# Mean nearest-neighbour distance, minimum direct gap and density in crystals of three elements

The table lists the mean nearest-neighbour distance, minimum direct gap and density of 14 crystals of three elements, calculated with SCAN+rVV10 in VASP. The column for mean atomic mass is derived from the formula and does not depend on the calculations.

| crystal | structure | mean nearest-neighbour distance (Å) | mean atomic mass (u) | minimum direct gap (eV) | density (g/cm³) |
|---|---|---|---|---|---|
| Pb2SeS | R-3m | 3.00 | 131.36 | 0.53 | 7.9 |
| GaInTe3 | Cmc2_1 | 2.68 | 113.47 | 0.76 | 5.9 |
| Al5GaSb6 | P-4m2 | 2.66 | 77.93 | 1.12 | 4.4 |
| AlGaSe2 | I4/mcm | 2.57 | 63.66 | 0.32 | 4.5 |
| CdGeP2 | I-42d | 2.39 | 61.75 | 1.18 | 4.6 |
| Al5GaAs6 | P-4m2 | 2.45 | 54.51 | 1.67 | 4.0 |
| LiZnAs | half-Heusler | 2.54 | 49.08 | 1.14 | 4.8 |
| Zr2N2O | I4/mmm | 2.04 | 45.29 | 2.38 | 4.2 |
| AlGeP | P3m1 | 2.37 | 43.53 | 1.35 | 3.4 |
| Mg2ZnS3 | P-3m1 | 2.56 | 35.03 | 2.68 | 3.4 |
| Al5GaP6 | P-4m2 | 2.36 | 32.54 | 1.85 | 2.7 |
| ZnCN2 | R-3m | 1.46 | 26.35 | 3.71 | 4.2 |
| Al2CO | R-3m | 1.94 | 20.49 | 1.20 | 3.5 |
| MgCN2 | R-3m | 1.46 | 16.08 | 5.08 | 2.5 |

With 5.08 eV, MgCN2 shows the largest minimum direct gap of the crystals listed, whereas AlGaSe2 shows the smallest minimum direct gap, 0.32 eV. The data show a tendency for the mean atomic mass to be lower in crystals whose minimum direct gap is larger. The tendency does not hold for Zr2N2O relative to Al2CO: with 2.38 eV against 1.20 eV, Zr2N2O has the larger minimum direct gap, but its mean atomic mass of 45.29 u is higher than that of Al2CO, 20.49 u. Along Al5GaP6 1.85 eV, Al5GaAs6 1.67 eV, Al5GaSb6 1.12 eV, where one element descends its group in the periodic table, every step lowers the minimum direct gap. Averaged over the 3 crystals that contain nitrogen, the minimum direct gap is 3.72 eV. For the remaining crystals, the mean is 1.25 eV.